We calculate the volume per atom, density and formation energy of 20 crystals that contain oxygen. We use PBE and run the calculations in VASP. The table below shows the results. No calculation gives the mean atomic mass. We take it from the formula.

| crystal | structure | volume per atom (Å³) | mean atomic mass (u) | density (g/cm³) | formation energy (eV/atom) |
|---|---|---|---|---|---|
| Cu6PbO5 | I4mm | 12.6 | 55.71 | 7.3 | -0.3275 |
| KAgO | half-Heusler | 19.3 | 54.32 | 4.7 | -0.3593 |
| ZrTeH2O6 | R-3 | 9.4 | 31.68 | 5.6 | -1.4572 |
| AlGaHg2O4 | P-3m1 | 13.2 | 70.24 | 8.9 | -1.4577 |
| SrMnSO | Pmmm | 19.5 | 47.65 | 4.1 | -1.4686 |
| ZnSn2O5 | Cmcm | 13.7 | 47.85 | 5.8 | -1.5279 |
| AlGaAg2O4 | P-3m1 | 11.9 | 47.06 | 6.5 | -1.5997 |
| Mn4ZnO8 | C2/m | 11.4 | 31.78 | 4.6 | -1.6049 |
| VRuO4 | P-42_1m | 10.2 | 36.00 | 5.8 | -1.7357 |
| Mg3ZnCdO5 | Cm | 13.1 | 33.07 | 4.2 | -2.0631 |
| W3O8 | Cmmm | 11.7 | 61.77 | 8.7 | -2.0649 |
| WO3 | R-3c | 14.0 | 57.96 | 6.9 | -2.1402 |
| BaZrFe2O6 | R3 | 12.7 | 43.62 | 5.7 | -2.1674 |
| ZrSiSn2O6 | Amm2 | 13.8 | 45.27 | 5.4 | -2.2277 |
| LaLuCu2O4 | C2/m | 16.4 | 63.12 | 6.4 | -2.3853 |
| ZrNb3O8 | Pmm2 | 19.1 | 41.49 | 3.6 | -2.6759 |
| SiO2 | I-42d | 15.6 | 20.03 | 2.1 | -2.8126 |
| CaZrAl2O6 | P4/mmm | 10.0 | 28.13 | 4.7 | -2.9304 |
| Y5Al3O12 | P-1 | 11.5 | 35.87 | 5.2 | -3.3256 |
| ZrHfO4 | Pmmn | 11.4 | 55.62 | 8.1 | -3.4673 |

- The density of AlGaHg2O4 is 8.9 g/cm³. This is the highest value here. The lowest value belongs to SiO2, at 2.1 g/cm³.
- As a rule, a higher density comes with a higher mean atomic mass. The rule is a tendency, not a law.
- SrMnSO has a density of 4.1 g/cm³ and a mean atomic mass of 47.65 u. ZrTeH2O6 has a higher density, 5.6 g/cm³. Its mean atomic mass, 31.68 u, is nonetheless lower. This pair goes against the trend.
- SrMnSO has heavier atoms than ZrTeH2O6, but it is still less dense. The reason is space: 19.5 Å³ per atom for SrMnSO, 9.4 Å³ for ZrTeH2O6. With density as mass over volume per atom, the larger volume wins.